This table summarises the effective hole mass and effective electron mass of 8 crystals of four elements. Each value comes from a WC calculation run in Quantum ESPRESSO. All structures were first relaxed with PBE and then used unchanged in the calculations.

| crystal | structure | hole mass (mₑ) | electron mass (mₑ) |
|---|---|---|---|
| Ba2HfTiO6 | Amm2 | 1.388 | 0.78 |
| Al4SbAs2P | Pm | 0.254 | 0.15 |
| MgTi2GeO6 | R3 | 6.843 | 2.38 |
| Ba2TiPbO6 | Amm2 | 1.297 | 0.80 |
| MgCd3Se2S2 | Cmm2 | 0.314 | 0.12 |
| CsLiBrCl | R3m | 1.421 | 0.40 |
| MgZn3Cd2O6 | P31m | 0.364 | 0.12 |
| MnHgPb2O4 | P4/mmm | 0.880 | 0.44 |

- Crystals with a larger effective hole mass generally have a larger effective electron mass as well, although the trend is not without exceptions.
- The tendency does not hold for CsLiBrCl and Ba2TiPbO6. The effective hole mass is 1.421 mₑ for CsLiBrCl and 1.297 mₑ for Ba2TiPbO6, while the effective electron mass is 0.40 mₑ and 0.80 mₑ respectively, so the effective electron mass of CsLiBrCl is smaller.
- The 3 crystals that contain titanium have a mean effective electron mass of 1.32 mₑ, compared with 0.25 mₑ for the rest.